Calculated quasiparticle mass enhancement and Sommerfeld coefficient of crystals of space group P4/mmm

For 14 crystals of space group P4/mmm we calculated the quasiparticle mass enhancement and Sommerfeld coefficient with PBEsol+DMFT, using w2dynamics 1.1.5 on the bands of Quantum ESPRESSO 7.5. The results are collected in the table below. Prior to these calculations, all structures were relaxed with r2SCAN. DMFT describes the paramagnet at 600 K.

```
crystal      mass enhancement  Sommerfeld coefficient γ (mJ/(K²·mol of atoms))
LuGa5Co                  1.10                                              0.7
Al2Ru                    1.08                                              0.9
NiPt3Si4Ge4              1.01                                              0.9
In6Ni                    1.07                                              1.1
NbCu6Mo                  1.15                                              1.2
AuPd                     1.06                                              1.3
NbIr                     1.07                                              2.0
VRh6Sb                   1.18                                              2.1
InNiAu2                  1.48                                              2.2
AlGaRu2                  1.22                                              2.4
Ca2Ni2O5                 2.92                                              2.6
Zr2TiAl                  1.09                                              2.9
NiPt                     1.64                                              7.1
MnAl2                    2.83                                              7.2
```

Values of the quasiparticle mass enhancement range from 1.01 for NiPt3Si4Ge4 to 2.92 for Ca2Ni2O5. A larger quasiparticle mass enhancement is, on the whole, accompanied by a larger Sommerfeld coefficient. LuGa5Co and AuPd depart from this pattern: with 1.10 against 1.06, LuGa5Co has the larger quasiparticle mass enhancement, yet its Sommerfeld coefficient of 0.7 mJ/(K²·mol of atoms) is smaller than the 1.3 mJ/(K²·mol of atoms) found for AuPd.